# A table of formation energy, transverse speed of sound and longitudinal speed of sound for crystals of space group Pm

We look at 10 crystals of space group Pm in this table. The columns hold the formation energy, transverse speed of sound and longitudinal speed of sound. Every value was calculated with UPET 0.3.1 using PET-MAD-S 1.6.

```json
[
  {"crystal": "Ga4In4Sb7As", "formation energy (eV/atom)": -0.217, "transverse speed of sound (km/s)": 2.1, "longitudinal speed of sound (km/s)": 3.762},
  {"crystal": "LuSbPNF2", "formation energy (eV/atom)": -1.754, "transverse speed of sound (km/s)": 1.8, "longitudinal speed of sound (km/s)": 3.788},
  {"crystal": "Y2GaBAs4", "formation energy (eV/atom)": -0.725, "transverse speed of sound (km/s)": 2.8, "longitudinal speed of sound (km/s)": 4.962},
  {"crystal": "Al2Ga2SbAsP2", "formation energy (eV/atom)": -0.444, "transverse speed of sound (km/s)": 3.1, "longitudinal speed of sound (km/s)": 5.401},
  {"crystal": "TaNbC2", "formation energy (eV/atom)": -0.720, "transverse speed of sound (km/s)": 3.4, "longitudinal speed of sound (km/s)": 6.064},
  {"crystal": "Al2Ga3In2BP8", "formation energy (eV/atom)": -0.413, "transverse speed of sound (km/s)": 3.6, "longitudinal speed of sound (km/s)": 6.164},
  {"crystal": "Ca12As3PN4", "formation energy (eV/atom)": -1.286, "transverse speed of sound (km/s)": 3.7, "longitudinal speed of sound (km/s)": 6.221},
  {"crystal": "Zr3Nb5Si8", "formation energy (eV/atom)": -0.784, "transverse speed of sound (km/s)": 4.1, "longitudinal speed of sound (km/s)": 7.012},
  {"crystal": "ZrNb3Si4", "formation energy (eV/atom)": -0.742, "transverse speed of sound (km/s)": 4.1, "longitudinal speed of sound (km/s)": 7.100},
  {"crystal": "ZrTi3Si4", "formation energy (eV/atom)": -0.826, "transverse speed of sound (km/s)": 4.5, "longitudinal speed of sound (km/s)": 7.496}
]
```

Now compare transverse speed of sound and longitudinal speed of sound. Crystals with a higher transverse speed of sound mostly have a higher longitudinal speed of sound as well. This is a tendency, not a strict rule. The trend does not hold for every pair. Compare Ga4In4Sb7As with LuSbPNF2. The transverse speed of sound of Ga4In4Sb7As is 2.1 km/s, that of LuSbPNF2 is 1.8 km/s. But the longitudinal speed of sound of Ga4In4Sb7As is lower, at 3.762 km/s against 3.788 km/s. In this table, 3 crystals contain antimony. Their mean transverse speed of sound is 2.3 km/s. The remaining crystals average 3.7 km/s. For ZrTi3Si4 the transverse speed of sound is 4.5 km/s. No crystal in the table goes above that. For LuSbPNF2 it is 1.8 km/s, and none goes below.